### The defect formation energy and maximum shift of a host atom of carbon interstitials

The defect formation energy and maximum shift of a host atom of 13 carbon interstitials were computed with PET-OMAD-S. UPET was used for all runs, and the table shows the results.

```
crystal,crystal structure,defect,defect formation energy (eV),max. shift of a host atom (Å)
TiN,rock salt,"C interstitial, cell of 33 atoms",5.77,1.3
Hf2CN,C2/m,"C interstitial, cell of 33 atoms",4.87,1.3
Nb2CN,Pmmn,"C interstitial, cell of 33 atoms",4.26,0.4
Si4GeSn2C5,Cm,"C interstitial, cell of 37 atoms",3.72,0.6
InNi2CuSb,P3m1,"C interstitial, cell of 31 atoms",2.96,1.0
MgAg,R-3m,"C interstitial, cell of 33 atoms",2.64,0.2
AlPtMo6,Pm-3,"C interstitial, cell of 33 atoms",2.55,0.4
Hf2TiC3,I4/mmm,"C interstitial, cell of 31 atoms",2.29,0.4
Li,bcc,"C interstitial, cell of 55 atoms",1.69,0.8
Nb3Ir,Pm-3n,"C interstitial, cell of 33 atoms",1.62,0.4
ZrAl3,I4/mmm,"C interstitial, cell of 41 atoms",1.33,0.2
Hf4SiCN2,C2/m,"C interstitial, cell of 25 atoms",0.82,0.2
TaNbN,P3m1,"C interstitial, cell of 28 atoms",-0.52,0.2
```

The C interstitial in TiN has the highest defect formation energy in the table, 5.77 eV. The C interstitial in TaNbN has the lowest, -0.52 eV. Crystals with a higher defect formation energy mostly have a larger maximum shift of a host atom as well. An exception to the trend: the C interstitial in MgAg has a higher defect formation energy than the C interstitial in Nb3Ir (2.64 eV against 1.62 eV), but a smaller maximum shift of a host atom (0.2 Å against 0.4 Å).

All defects here are neutral. The energies refer to exchange of atoms with the pure elements.